Calculated substitution energy, change in volume per atom and maximum gap near the Fermi level of boron-doped crystals

The table below gives the substitution energy, change in volume per atom and maximum gap near the Fermi level for 10 boron-doped crystals. All values were obtained from LDA calculations carried out in VASP.

| crystal | crystal structure | defect | substitution energy (eV) | change in volume (%) | max. gap near the Fermi level (eV) |
|---|---|---|---|---|---|
| IrSbS | Pmn2_1 | B-doped, cell of 24 atoms | 3.435 | -1.3 | 0.22 |
| ZnCdTe2 | P-4m2 | B-doped, cell of 32 atoms | 3.438 | -1.6 | 0.71 |
| Si4SnC5 | P3m1 | B-doped, cell of 40 atoms | 1.710 | 1.0 | 1.09 |
| SiC | R3m | B-doped, cell of 40 atoms | 2.066 | 1.1 | 1.41 |
| Si2GeSn3N8 | Pm | B-doped, cell of 28 atoms | 3.026 | 0.4 | 1.53 |
| Si3Ge3N8 | P-6 | B-doped, cell of 28 atoms | 2.901 | -2.4 | 3.43 |
| SiGeO4 | Cmmm | B-doped, cell of 24 atoms | 1.814 | -0.4 | 3.56 |
| La2Si3O9 | P6_3/m | B-doped, cell of 28 atoms | 3.557 | -3.3 | 4.08 |
| Si3N4 | P31c | B-doped, cell of 28 atoms | 2.707 | -2.8 | 4.54 |
| SiO2 | P4_12_12 | B-doped, cell of 24 atoms | 4.041 | -6.4 | 5.43 |

A higher substitution energy is, for most of the crystals, accompanied by a smaller change in volume per atom. For B-doped IrSbS and B-doped Si3N4 the trend is reversed: B-doped IrSbS has the higher substitution energy of the two (3.435 eV against 2.707 eV), while its change in volume per atom is larger (-1.3 % against -2.8 %).